# Crystals of space group P3m1: effective hole mass and band gap

Quantum ESPRESSO was used with revPBE to calculate the effective hole mass and band gap of the 6 crystals of space group P3m1 tabulated below. The crystal structures had been relaxed beforehand with PBEsol, not with the method used for these calculations. The column giving mean atomic mass is obtained from each formula and is not an outcome of the calculations.

```
crystal   hole mass (mₑ)  band gap (eV)  mean atomic mass (u)
ZnHgS2              0.26          0.612                 82.52
MgHgS2              0.36          0.930                 72.25
BeHgS2              0.42          0.915                 68.43
ZrSiC2              0.63          0.779                 35.83
HfSiC2              0.86          0.932                 57.65
AlGaB2N4            1.12          2.968                 21.79
```

Of the crystals listed, ZnHgS2 has the smallest band gap (0.612 eV) and AlGaB2N4 the largest (2.968 eV). On the whole, effective hole mass and band gap rise together: where the effective hole mass is larger, the band gap tends to be larger as well.

ZrSiC2 and MgHgS2 go against this tendency. The effective hole mass of ZrSiC2 is larger (0.63 mₑ compared with 0.36 mₑ), but its band gap, at 0.779 eV, is smaller than the 0.930 eV of MgHgS2. The 3 crystals that contain sulfur have a mean band gap of 0.819 eV. For the remaining entries the mean is 1.560 eV.